## Tabulated electron affinity and mean nearest-neighbour distance of films with (010) faces

The table below lists the electron affinity and mean nearest-neighbour distance of 7 films with (010) faces, as calculated with vdW-DF-cx in SIESTA.

```
crystal	crystal structure	film	electron affinity (eV)	mean nearest-neighbour distance (Å)
CdSb(010)	Pbca	12.2 Å	4.08	2.81
CaZnF4(010)	Cmmm	14.1 Å	3.33	2.09
ZrO2(010)	P2_1/c	7.9 Å	1.24	2.03
Ta2O5(010)	Cmmm	19.5 Å	4.62	1.93
ZnWO4(010)	P2/c	11.6 Å	4.23	1.87
TiSiO4(010)	Cmmm	9.4 Å	6.74	1.83
SiGeO4(010)	Cmmm	6.2 Å	5.94	1.79
```

The mean nearest-neighbour distance tends to decrease as the electron affinity increases. Crystals whose electron affinity is larger mostly show a smaller mean nearest-neighbour distance. The tendency is not followed by CdSb(010) and ZrO2(010). Here CdSb(010) has the larger electron affinity, 4.08 eV compared with 1.24 eV, while its mean nearest-neighbour distance of 2.81 Å is larger than the value of 2.03 Å for ZrO2(010). Of the crystals in the table, TiSiO4(010) has the largest electron affinity, at 6.74 eV, and ZrO2(010) has the smallest, at 1.24 eV.